### Effective electron mass, density, effective hole mass and minimum direct gap for a set of crystals that contain aluminium

The table below lists the effective electron mass, density, effective hole mass and minimum direct gap of 7 crystals that contain aluminium, calculated with PBE in CP2K 2026.2.

```
crystal             electron mass (mₑ)  density (g/cm³)  hole mass (mₑ)  minimum direct gap (eV)
Al3GaSb4 (P3m1)                  0.052            4.370           0.117                      0.4
ScAl2Ga2N5 (R3m)                 0.231            4.291           0.696                      2.4
YAl2InN4 (P-42m)                 0.216            4.747           1.384                      1.8
ScAl2Ga3As6 (P3m1)               0.082            4.242           0.239                      0.7
LaLuAl2O6 (Pm)                   0.476            6.186           1.655                      2.2
TiAl2PbO6 (Imm2)                 2.397            6.282           1.262                      1.7
AlGa3InP5 (Imm2)                 0.111            3.807           0.234                      1.4
```

As a general tendency, a larger effective electron mass goes with a higher density in this table. Compare AlGa3InP5 with Al3GaSb4. The effective electron mass of AlGa3InP5 is larger (0.111 mₑ against 0.052 mₑ), yet its density (3.807 g/cm³) is lower than that of Al3GaSb4 (4.370 g/cm³). Of all entries, TiAl2PbO6 has the highest density at 6.282 g/cm³, while AlGa3InP5 has the lowest at 3.807 g/cm³.

PBE usually gives volumes slightly larger than measured, and so densities slightly too low. These results say nothing about whether each crystal can be made. Several of the candidates exist only on paper.